The values below were calculated, not measured. They cover defect formation energy, outward shift of the neighbours and maximum shift of a host atom for 19 point defects in crystals that contain silicon and were obtained with PBEsol in the unnamed code.

| crystal | crystal structure | defect | defect formation energy (eV) | mean outward shift of neighbours (Å) | max. shift of a host atom (Å) |
|---|---|---|---|---|---|
| SiC | P6_3mc | Si vacancy (site 2 of 3), cell of 47 atoms | 7.290 | 0.3 | 0.316 |
| ZnSiO3 | Cm | Si vacancy (5-fold site), cell of 29 atoms | 10.609 | 0.3 | 0.427 |
| SiGeO4 | Cmmm | Si vacancy, cell of 23 atoms | 14.341 | 0.1 | 0.190 |
| CoNiSi4 | C2/m | Ni-on-Si antisite (next to 1 Co and 3 Ni), cell of 36 atoms | 0.940 | 0.1 | 0.111 |
| WSiC2 | P6_3mc | W vacancy, cell of 31 atoms | 2.622 | 0.1 | 0.108 |
| Si2Ge7Sn | R3m | Ge-on-Si antisite (next to 3 Ge and 1 Sn), cell of 40 atoms | -0.132 | 0.0 | 0.045 |
| Si9Ge | Cm | Ge-on-Si antisite (site 2 of 9), cell of 30 atoms | 0.035 | 0.0 | 0.037 |
| Ru4Si3Ge | R3 | Ge-on-Si antisite, cell of 32 atoms | 0.815 | 0.0 | 0.054 |
| NbWSi3Ge | Pm | Ge-on-Si antisite (next to 4 Ge, 3 Nb, 1 Si and 2 W), cell of 24 atoms | 0.480 | 0.0 | 0.030 |
| Ti2Si3Ge | C222 | Ge-on-Si antisite (next to 3 Ge, 6 Si and 5 Ti), cell of 24 atoms | 0.256 | 0.0 | 0.042 |
| YbSi | Cmcm | Yb vacancy, cell of 31 atoms | 3.042 | 0.0 | 0.075 |
| Zr3TiPt4Si4 | Pm | Ti-on-Zr antisite (next to 6 Pt, 5 Si, 2 Ti and 2 Zr), cell of 24 atoms | 0.554 | 0.0 | 0.061 |
| Zr2HfTiSi4 | Pm | Ti vacancy, cell of 31 atoms | 3.546 | 0.0 | 0.078 |
| ZrTiSi2 | Pmc2_1 | Ti-on-Zr antisite, cell of 32 atoms | 0.331 | -0.1 | 0.075 |
| Ti2NiPtSi2 | Pmn2_1 | Si vacancy (next to 3 Ni, 1 Pt and 5 Ti), cell of 23 atoms | 3.942 | -0.1 | 0.183 |
| ZrSiC2 | P3m1 | C vacancy (next to 1 Si and 3 Zr), cell of 31 atoms | 0.953 | -0.1 | 0.143 |
| SiO2 | P3_121 | O vacancy, cell of 26 atoms | 5.398 | -0.3 | 0.667 |
| In2CdSiAs4 | I-42m | As vacancy, cell of 31 atoms | 2.390 | -0.3 | 0.773 |
| SiGe3 | P-4m2 | Si vacancy, cell of 31 atoms | 2.689 | -0.3 | 0.372 |

Of the crystals listed, the As vacancy in In2CdSiAs4 had the largest maximum shift of a host atom, 0.773 Å, and the Ge-on-Si antisite in NbWSi3Ge the smallest maximum shift of a host atom, 0.030 Å. Where the defect formation energy was higher, the maximum shift of a host atom was mostly larger too. Against this tendency, the Si vacancy in SiGeO4 had a higher defect formation energy than the As vacancy in In2CdSiAs4 (14.341 eV and 2.390 eV) but a smaller maximum shift of a host atom (0.190 Å and 0.773 Å).